Point defects in crystals that contain antimony: distance to the site's neighbours, substitution energy and change in volume per atom

For each of 9 point defects in crystals that contain antimony, the table shows the distance to the site's neighbours, substitution energy and change in volume per atom. These figures were computed with PET-MAD-S 1.6, using UPET.

| crystal | crystal structure | defect | mean distance to neighbours (Å) | substitution energy (eV) | change in volume (%) |
|---|---|---|---|---|---|
| Ti3Sb | Pm-3n | In-doped, cell of 32 atoms | 2.92 | 1.315 | 0.204 |
| LaZnSbS | P4/nmm | Sr-doped, cell of 32 atoms | 2.89 | 1.215 | 0.979 |
| Rb2SbCl6 | Fm-3m | Br-doped, cell of 36 atoms | 2.82 | 0.115 | 2.741 |
| BaZnPdSb2 | P4/nmm | Bi-doped, cell of 30 atoms | 2.81 | 0.320 | 0.675 |
| GaInSbAs | R3m | Pb-doped, cell of 28 atoms | 2.81 | 0.891 | 1.246 |
| InSb | zinc blende | As-doped, cell of 32 atoms | 2.68 | -0.151 | -1.279 |
| In2SbAs | R3m | Si-doped, cell of 28 atoms | 2.57 | 1.030 | -1.955 |
| Ga3Sb2As | P3m1 | S-doped, cell of 24 atoms | 2.55 | -0.218 | -1.722 |
| Cu3SbS4 | I-42m | Sn-doped, cell of 32 atoms | 2.43 | -1.058 | -0.207 |

Among these crystals, In-doped Ti3Sb has the highest substitution energy (1.315 eV) and Sn-doped Cu3SbS4 the lowest substitution energy (-1.058 eV). Where the substitution energy is higher, the distance to the site's neighbours is mostly larger too. Not every crystal fits. Si-doped In2SbAs has the higher substitution energy (1.030 eV, against 0.115 eV for Br-doped Rb2SbCl6) but the smaller distance to the site's neighbours (2.57 Å, against 2.82 Å). These energies are for neutral defects. The pure elements serve as the source and sink of atoms.